This table holds minimum direct gaps for 12 crystals that contain oxygen. The values come from LDA calculations run in SIESTA. These calculations start from structures that had already been relaxed with HSE06. Unlike the other columns, the mean atomic mass comes from the formula and was not calculated.

```
crystal             mean atomic mass (u)  minimum direct gap (eV)
MgSiO3 (Cmcm)                         20                     5.03
HfO2 (P4_2/nmc)                       70                     4.57
ZrO2 (P2_1/c)                         41                     3.59
TaGaO4 (P2/c)                         52                     3.52
Sc3Al3WO12 (R3)                       31                     3.48
Sc3Ga3WO12 (R3)                       38                     3.38
Ba2ZrHfO6 (P4/mmm)                    64                     3.37
Sn2Bi2O7 (Fd-3m)                      70                     2.87
Ba2TaBiO6 (C2/m)                      76                     2.51
SrZnO2 (Pnma)                         46                     2.24
Pb2Bi2O7 (Fd-3m)                      86                     1.95
Ca8Bi3SbO2 (Amm2)                     79                     1.16
```

The mean atomic mass and the minimum direct gap tend to move in opposite directions: a higher mean atomic mass usually comes with a smaller minimum direct gap. HfO2 and Sc3Ga3WO12 go against this. The mean atomic mass is 70 u for HfO2 and 38 u for Sc3Ga3WO12, while the minimum direct gap is 4.57 eV for HfO2 and 3.38 eV for Sc3Ga3WO12, so HfO2 has the larger minimum direct gap despite its higher mean atomic mass.